Values of band gap, mean nearest-neighbour distance and density are given for 18 crystals of space group P-1. All were obtained from PBE calculations performed with CP2K.

```
crystal     band gap (eV)  mean nearest-neighbour distance (Å)  density (g/cm³)
Al3In2               0.00                                 2.86             4.79
TiWMoSnS8            0.00                                 2.44             4.56
AlCu                 0.00                                 2.48             5.30
TaNbMo2As4           0.00                                 2.56             9.18
WMo3                 0.00                                 2.73            12.37
Pb5SeS4              0.39                                 3.02             7.37
Pb10TeSeS8           0.43                                 3.01             7.38
Pb5TeS4              0.48                                 3.00             7.39
Si4GeC               0.52                                 2.01             3.19
Zr7P4O8              0.62                                 2.21             4.78
LuGaAg2O4            1.04                                 2.09             7.59
CsSb2S4              1.28                                 2.58             3.83
ZrTi2GeO8            1.35                                 1.96             4.82
Si2GeSnO8            1.91                                 1.82             5.44
Zr2HfSnO8            2.34                                 2.10             6.48
K4SnO4               2.35                                 2.32             2.97
Zr7N4O8              2.72                                 2.11             5.75
CaAl2Ga2O7           3.08                                 1.83             3.54
```

The table shows a tendency for the band gap and the mean nearest-neighbour distance to vary in opposite directions. Although Pb5TeS4 has a larger band gap than TiWMoSnS8 (0.48 eV and 0.00 eV), its mean nearest-neighbour distance of 3.00 Å is larger than the 2.44 Å of TiWMoSnS8. In addition, K4SnO4 has a larger band gap than Si4GeC (2.35 eV and 0.52 eV, respectively) but a larger mean nearest-neighbour distance (2.32 Å and 2.01 Å, respectively), which constitutes a further exception. The mean nearest-neighbour distance is largest for Pb5SeS4, at 3.02 Å, and smallest for Si2GeSnO8, at 1.82 Å. Volumes calculated with PBE tend to exceed measured values by a small amount, so the resulting densities are somewhat low.